PBEsol calculations performed in VASP 6.6.1 provide the density of states near the Fermi level, volume per atom and formation energy of the 9 crystals of three elements collected here.

| crystal | DOS within 0.2 eV of the Fermi level (states/eV per atom) | volume per atom (Å³) | formation energy (eV/atom) |
|---|---|---|---|
| Ga2FeCo (P4/mmm) | 0.739 | 11.515 | −0.251 |
| Al3PtRu2 (Cmmm) | 0.273 | 13.395 | −0.865 |
| Nb3P2C (R32) | 0.682 | 14.229 | −0.624 |
| Mn3Fe3Sn2 (P4mm) | 0.706 | 13.308 | 0.096 |
| ZrRu3N4 (C2/m) | 0.586 | 9.987 | −0.128 |
| K2OsBr6 (Fm-3m) | 0.521 | 29.534 | −1.016 |
| Fe3Co2Ni (P-3m1) | 1.219 | 10.956 | 0.027 |
| LaGaAs (I-4m2) | 0.298 | 22.957 | −0.883 |
| Mg4TlSb (R-3m) | 0.229 | 25.793 | −0.163 |

Formation energy and volume per atom are negatively correlated in this set: crystals whose formation energy is higher mostly have a smaller volume per atom. Compared with Al3PtRu2, Mg4TlSb combines a higher formation energy (−0.163 eV/atom versus −0.865 eV/atom) with a larger volume per atom (25.793 Å³ versus 13.395 Å³), contrary to the tendency stated above. A further deviation concerns Mn3Fe3Sn2. Its formation energy is higher than that of ZrRu3N4 (0.096 eV/atom against −0.128 eV/atom), but its volume per atom is nevertheless larger, at 13.308 Å³ compared with 9.987 Å³ for ZrRu3N4. Mn3Fe3Sn2 and K2OsBr6 mark the two ends of the formation energy range, at 0.096 eV/atom and −1.016 eV/atom respectively.